Band gaps for a set of crystals that contain aluminium

Calculations with G0W0@PBE in VASP supply the band gaps of 8 crystals that contain aluminium, and these values make up the table below. The structures on which these results rest had been relaxed with HSE06 beforehand. The mean atomic mass is given for reference. It is determined by the formula rather than by the calculations.

| crystal | structure | band gap (eV) | mean atomic mass (u) |
|---|---|---|---|
| AlGa3In6P10 | C2 | 1.64 | 61.7 |
| AlGaIn3P5 | C222_1 | 1.79 | 59.6 |
| Al3GaIn6P10 | C2 | 1.80 | 57.5 |
| Al2In3P5 | I-4m2 | 1.82 | 55.3 |
| LaAlAu2O4 | C2/m | 2.25 | 78.0 |
| LaAlCu2O4 | C2/m | 2.31 | 44.6 |
| LaAlAg2O4 | C2/m | 2.55 | 55.7 |
| Li2LaAlO4 | C2/m | 4.26 | 30.5 |

The band gap ranges from 1.64 eV for AlGa3In6P10 to 4.26 eV for Li2LaAlO4. A larger band gap is generally accompanied by a lower mean atomic mass in this table.

One exception is LaAlAu2O4. Its band gap of 2.25 eV exceeds the 1.79 eV of AlGaIn3P5, while its mean atomic mass, at 78.0 u, is higher than that of AlGaIn3P5, at 59.6 u. Along LaAlCu2O4 2.31 eV, LaAlAg2O4 2.55 eV, LaAlAu2O4 2.25 eV, where one element is replaced by the next one down its group, the band gap follows no steady direction. Grouping the table, we obtain a mean band gap of 1.76 eV for the 4 crystals that contain indium and of 2.84 eV for all others.